I calculated the maximum lasting d-shell moment and maximum instantaneous d-shell moment for 15 crystals that contain sulfur with PBEsol+DMFT, using w2dynamics, and list the results below. The crystal structures were relaxed beforehand with rVV10. The DMFT results are for the paramagnetic state at 600 K.

| crystal | structure | max. lasting moment of a d shell (μB) | max. instantaneous moment of a d shell (μB) |
|---|---|---|---|
| CrCoCuS4 | P222 | 1.38 | 1.906 |
| MoS2 | P6_3mc | 0.11 | 1.782 |
| NbPt2S6 | C2/m | 0.48 | 1.692 |
| CrCo2S4 | P-42m | 0.67 | 1.944 |
| HfVSe2S2 | P-3m1 | 1.14 | 1.984 |
| HfVS4 | P-3m1 | 0.89 | 1.910 |
| TiS2 | Cm | 0.03 | 1.450 |
| Ga2CuS4 | P-3m1 | 0.08 | 0.528 |
| CrCu2S4 | P-42m | 0.07 | 1.860 |
| VSnS4 | P-3m1 | 0.95 | 1.919 |
| HfVSe2S2 | P3m1 | 1.09 | 1.986 |
| CrGa2S4 | P-3m1 | 3.88 | 4.004 |
| MnGa2S4 | P-3m1 | 4.53 | 4.568 |
| VS2 | P6_3mc | 0.43 | 1.838 |
| ZnCoS2 | P-4m2 | 2.80 | 2.841 |

The maximum instantaneous d-shell moment is largest for MnGa2S4 and smallest for Ga2CuS4. Where the maximum instantaneous d-shell moment is larger, the maximum lasting d-shell moment tends to be larger too. The tendency does not hold for CrCo2S4 and CrCoCuS4. Although CrCo2S4 has the larger maximum instantaneous d-shell moment, 1.944 μB compared with 1.906 μB, its maximum lasting d-shell moment of 0.67 μB is smaller than the 1.38 μB of CrCoCuS4. Another case I noted: the maximum instantaneous d-shell moment of CrCu2S4 is larger than that of NbPt2S6 (1.860 μB and 1.692 μB), while its maximum lasting d-shell moment, at 0.07 μB, is smaller than the 0.48 μB I obtained for NbPt2S6. Mean maximum instantaneous d-shell moment: 3.033 μB for the 3 crystals that contain gallium, 1.926 μB for the rest.